### Table of density of states near the Fermi level and surface energy for films that contain palladium

For 12 films that contain palladium I give here the density of states near the Fermi level and surface energy. The values come from my own calculations with LDA, run in VASP 6.6.1.

```
crystal        crystal structure    film  DOS within 0.2 eV of the Fermi level (states/eV per atom)  surface energy (J/m²)
CoNi2Pd3(100)               C2/m  19.2 Å                                                      1.355                    1.8
Co3Pd4(100)                 C2/m  15.7 Å                                                      1.165                    2.2
AuPd(11-20)                 R-3m   8.4 Å                                                      1.037                    1.9
PdSb(10-10)            NiAs type   3.5 Å                                                      0.749                    0.9
LaGa3Pd(100)               I-4m2   6.3 Å                                                      0.601                    1.3
Ag2PdSn(100)                Pmmn   4.6 Å                                                      0.540                    1.0
InPd2As(100)              Pmn2_1   5.3 Å                                                      0.433                    1.3
PdSi(001)                   Pnma  12.1 Å                                                      0.428                    1.9
PdPtSi2(100)              Pmn2_1   7.1 Å                                                      0.383                    1.8
Pd2Ge(10-10)               P-62m  11.5 Å                                                      0.283                    1.7
PdS2(100)                   Pbca   8.3 Å                                                      0.278                    0.9
Pd2Si(10-10)               P-62m  16.7 Å                                                      0.220                    1.9
```

I find the highest density of states near the Fermi level for CoNi2Pd3(100) and the lowest for Pd2Si(10-10), at 1.355 states/eV per atom and 0.220 states/eV per atom respectively. I find no clear connection between surface energy and density of states near the Fermi level among these crystals. Taking only the 3 crystals that contain silicon, I get a mean density of states near the Fermi level of 0.344 states/eV per atom. For the rest the mean is 0.716 states/eV per atom.